The minimum direct gap and mean nearest-neighbour distance shown here for 11 crystals of two elements were obtained by calculation, with rSCAN as the method and GPAW as the program. Unlike the other columns, the mean atomic mass needs no calculation beyond the chemical formula.

```
crystal,structure,mean atomic mass (u),minimum direct gap (eV),mean nearest-neighbour distance (Å)
SiGe,P-3m1,50.36,0.420,2.399
Si7Ge,Pmm2,33.65,0.873,2.360
CdS,zinc blende,72.23,1.498,2.539
TiO2,P4_2/mnm,26.62,2.204,1.949
Li3Sb,P6_3/mmc,35.65,2.265,2.711
ScN,zinc blende,29.48,2.812,2.104
SrH2,fluorite,29.88,3.234,2.526
Li2Te,antifluorite,47.16,3.704,2.828
TiO2,P3_221,26.62,3.985,1.808
LiBr,zinc blende,43.42,5.555,2.537
RbCl,CsCl type,60.46,5.850,3.391
```

On the whole, crystals with a larger mean nearest-neighbour distance also have a higher mean atomic mass, though the pattern is not without exceptions. Li3Sb does not fit this tendency: its mean nearest-neighbour distance is larger than that of SiGe (2.711 Å against 2.399 Å), yet its mean atomic mass is lower (35.65 u against 50.36 u).

Likewise, when we compare Li2Te with CdS, Li2Te has the larger mean nearest-neighbour distance of the two, at 2.828 Å versus 2.539 Å, whereas its mean atomic mass, 47.16 u, is lower than that of CdS, which is 72.23 u. With mean nearest-neighbour distances of 2.539 Å and 2.537 Å, CdS and LiBr are nearly level, whereas their mean atomic masses of 72.23 u and 43.42 u are not. The mean nearest-neighbour distance spans from 1.808 Å for TiO2 (P3_221) up to 3.391 Å for RbCl.